Crystals of space group P-3m1 compared by basal-plane product of resistivity and mean free path and degree of spin polarisation near the Fermi level

Below are 14 crystals of space group P-3m1 with their basal-plane product of resistivity and mean free path and degree of spin polarisation near the Fermi level. The values come from PBE calculations in VASP 6.6.1.

```
crystal   basal-plane product of resistivity and mean free path (×10⁻¹⁶ Ω m²)  degree of spin polarisation (%)
Co3Cu2                                                                  9.556                               82
FeCoNi2                                                                 5.349                               69
FeNi2Pt                                                                 5.388                               67
FeCo3                                                                   6.970                               65
AlCo3                                                                   6.778                               52
CoAg                                                                    8.456                               51
Co3B                                                                    5.652                               51
CoCu                                                                    7.171                               43
FeNi2Ir                                                                 6.071                               36
Zr2CrCN2                                                               13.138                               31
Al3Co                                                                   9.202                               24
Al3Co2Ni                                                               11.840                               18
Ti2CrCN2                                                               12.484                               13
Hf2CrN3                                                                10.365                               11
```

Crystals with a higher degree of spin polarisation near the Fermi level mostly have a smaller basal-plane product of resistivity and mean free path. The tendency does not hold for Co3Cu2 and FeNi2Ir. Although Co3Cu2 has the higher degree of spin polarisation near the Fermi level of the two (82 %, 36 %), its basal-plane product of resistivity and mean free path of 9.556 ×10⁻¹⁶ Ω m² is larger than the 6.071 ×10⁻¹⁶ Ω m² of FeNi2Ir. The tendency also fails for Zr2CrCN2 and Hf2CrN3. Although Zr2CrCN2 has the higher degree of spin polarisation near the Fermi level of the two (31 %, against 11 % for Hf2CrN3), its basal-plane product of resistivity and mean free path is larger: 13.138 ×10⁻¹⁶ Ω m² as opposed to 10.365 ×10⁻¹⁶ Ω m². At 13.138 ×10⁻¹⁶ Ω m², the basal-plane product of resistivity and mean free path of Zr2CrCN2 is the largest in the table. That of FeCoNi2, 5.349 ×10⁻¹⁶ Ω m², is the smallest. The mean basal-plane product of resistivity and mean free path is 11.996 ×10⁻¹⁶ Ω m² over the 3 crystals that contain chromium and 7.494 ×10⁻¹⁶ Ω m² over the remainder.